## The density of states near the Fermi level and work function of films that contain hafnium, as calculated

The following table holds calculated values of the density of states near the Fermi level and work function for 18 films that contain hafnium. The calculations were done with PBEsol in VASP 6.6.1.

```
crystal,crystal structure,film,DOS within 0.2 eV of the Fermi level (states/eV per atom),work function (eV)
ZrHf2CN(11-20),R3m,6.5 Å,0.81,3.35
ZrHfN2(010),C2/m,8.0 Å,0.56,3.32
HfTiSi(001),Cmcm,8.6 Å,1.29,3.91
ZrHfN(100),Pmn2_1,6.5 Å,0.91,3.21
HfB2(11-20),P6/mmm,4.7 Å,0.38,4.31
HfPtSi2(010),Pmc2_1,13.6 Å,0.57,3.45
Hf2NiCu(010),Amm2,6.4 Å,1.05,3.62
Hf3Ta2W5C5(11-20),–,"8 Å, Ta at the surface",0.59,3.93
ZrHf(10-10),R-3m,6.3 Å,1.26,3.75
Hf2In5(100),–,"10 Å, In at the surface",0.74,3.85
ZrHfCN(010),P2_1/m,9.7 Å,0.38,3.26
Zr2Hf3W5C5(11-20),–,"8 Å, Zr at the surface",0.70,3.38
Sc3Hf2B5C5(11-20),–,"7 Å, Hf at the surface",0.26,4.00
Zr2Hf3N5(010),Immm,9.0 Å,0.46,2.20
HfCoW(110),Fmmm,8.5 Å,1.04,4.31
HfMoCN(11-20),P3m1,4.5 Å,0.78,3.86
Hf2TiC3(010),Cmmm,6.8 Å,0.23,4.26
Sc2Hf3Ni5Si5(110),–,"10 Å, Sc at the surface",0.56,3.72
```

In this table, the density of states near the Fermi level does not follow the work function in any clear way. Of all crystals listed, HfTiSi(001) has the highest density of states near the Fermi level, at 1.29 states/eV per atom, and Hf2TiC3(010) the lowest, at 0.23 states/eV per atom. The work function is almost equal for HfTiSi(001) (3.91 eV) and Hf3Ta2W5C5(11-20) (3.93 eV), whereas the density of states near the Fermi level differs clearly, at 1.29 states/eV per atom against 0.59 states/eV per atom.